Table of mean nearest-neighbour distance and formation energy: crystals that contain nitrogen

The table gives mean nearest-neighbour distance and formation energy for 15 crystals that contain nitrogen, calculated with MACE-MPA-0 in MACE 0.3.16.

```
crystal       structure  mean nearest-neighbour distance (Å)  formation energy (eV/atom)
AlGa5PN5           P3m1                                 1.98                       −0.53
Hf2NbN             Cmmm                                 2.20                       −0.75
TaV4CN4            P3m1                                 2.10                       −0.79
AlGaPN           Pmc2_1                                 2.05                       −0.61
Sc2AlGaIn2N6         Cm                                 2.03                       −0.84
TaNb6N7             R-3                                 2.16                       −0.95
Cr8CN3             C222                                 1.92                       −0.26
TaMoCN             P3m1                                 2.19                       −0.43
Zr4VCr2N7          C2/m                                 2.15                       −1.21
ZrRu2MoN2          P4mm                                 2.09                        0.18
ScAl3Ga2N6           Cm                                 1.92                       −1.17
YGa2In3N6          P3m1                                 2.29                       −0.09
Zr3Hf3C2N2           R3                                 2.27                       −1.13
LuSc2N3            Immm                                 2.27                       −1.94
Ti4In2CN          P-3m1                                 2.34                       −0.91
```

ZrRu2MoN2 has the highest formation energy in the table, 0.18 eV/atom. The lowest belongs to LuSc2N3, with −1.94 eV/atom. The table shows no clear tendency connecting mean nearest-neighbour distance with formation energy. The mean nearest-neighbour distance hardly separates TaV4CN4 (2.10 Å) from ZrRu2MoN2 (2.09 Å). Their formation energies, −0.79 eV/atom and 0.18 eV/atom, are clearly apart.